**Table of lattice parameter a and shear modulus for crystals of space group P-43m that contain nitrogen**

The lattice parameter a and shear modulus below were calculated for 8 crystals of space group P-43m that contain nitrogen with SevenNet-l3i5, using SevenNet.

```
crystal  a (Å)  shear modulus (GPa)
In4P3N    5.69                 27.3
Ga4P3N    5.25                 31.6
Al4P3N    5.21                 35.9
GaIn3N4   4.93                 56.3
AlIn3N4   4.88                 59.7
Al3InN4   4.55                 93.8
B4P3N     4.33                125.0
B4PN3     3.83                195.9
```

Of all entries, B4PN3 has the highest shear modulus (195.9 GPa) and In4P3N the lowest shear modulus (27.3 GPa). Ranking the crystals by shear modulus gives their ranking by lattice parameter a turned around, without exception.